Bulk modulus and c-axis product of resistivity and mean free path for a set of crystals that contain silver

VASP calculations with PBEsol gave the bulk modulus and c-axis product of resistivity and mean free path of the 10 crystals that contain silver in the table. Mean atomic masses come from the chemical formulas, not from the calculations.

```json
[
  {"crystal": "InAgAu2", "structure": "I-4m2", "bulk modulus (GPa)": 127.94, "mean atomic mass (u)": 154.2, "c-axis product of resistivity and mean free path (×10⁻¹⁶ Ω m²)": 12.4},
  {"crystal": "AlCoAg", "structure": "I4mm", "bulk modulus (GPa)": 148.35, "mean atomic mass (u)": 64.6, "c-axis product of resistivity and mean free path (×10⁻¹⁶ Ω m²)": 12.2},
  {"crystal": "Cu5Ag", "structure": "P4/mmm", "bulk modulus (GPa)": 154.32, "mean atomic mass (u)": 70.9, "c-axis product of resistivity and mean free path (×10⁻¹⁶ Ω m²)": 7.6},
  {"crystal": "Ag3Pt", "structure": "I4/mmm", "bulk modulus (GPa)": 152.82, "mean atomic mass (u)": 129.7, "c-axis product of resistivity and mean free path (×10⁻¹⁶ Ω m²)": 10.6},
  {"crystal": "SrGa2Ag3", "structure": "P6/mmm", "bulk modulus (GPa)": 70.98, "mean atomic mass (u)": 91.8, "c-axis product of resistivity and mean free path (×10⁻¹⁶ Ω m²)": 11.0},
  {"crystal": "Al3NiAg2", "structure": "P4/mmm", "bulk modulus (GPa)": 125.39, "mean atomic mass (u)": 59.2, "c-axis product of resistivity and mean free path (×10⁻¹⁶ Ω m²)": 17.3},
  {"crystal": "AgPb", "structure": "P4/nmm", "bulk modulus (GPa)": 59.29, "mean atomic mass (u)": 157.5, "c-axis product of resistivity and mean free path (×10⁻¹⁶ Ω m²)": 11.8},
  {"crystal": "InAgPt2", "structure": "P4/mmm", "bulk modulus (GPa)": 186.01, "mean atomic mass (u)": 153.2, "c-axis product of resistivity and mean free path (×10⁻¹⁶ Ω m²)": 14.6},
  {"crystal": "LaAg3B2", "structure": "P6/mmm", "bulk modulus (GPa)": 129.18, "mean atomic mass (u)": 80.7, "c-axis product of resistivity and mean free path (×10⁻¹⁶ Ω m²)": 8.1},
  {"crystal": "YAg2B2C", "structure": "I4/mmm", "bulk modulus (GPa)": 149.12, "mean atomic mass (u)": 56.4, "c-axis product of resistivity and mean free path (×10⁻¹⁶ Ω m²)": 16.8}
]
```

Here the c-axis product of resistivity and mean free path gives no clear indication of the mean atomic mass. The largest c-axis product of resistivity and mean free path belongs to Al3NiAg2, at 17.3 ×10⁻¹⁶ Ω m², and the smallest c-axis product of resistivity and mean free path to Cu5Ag, at 7.6 ×10⁻¹⁶ Ω m². With almost equal c-axis products of resistivity and mean free path, 12.4 ×10⁻¹⁶ Ω m² for InAgAu2 and 12.2 ×10⁻¹⁶ Ω m² for AlCoAg, the two crystals still differ clearly in mean atomic mass: 154.2 u against 64.6 u.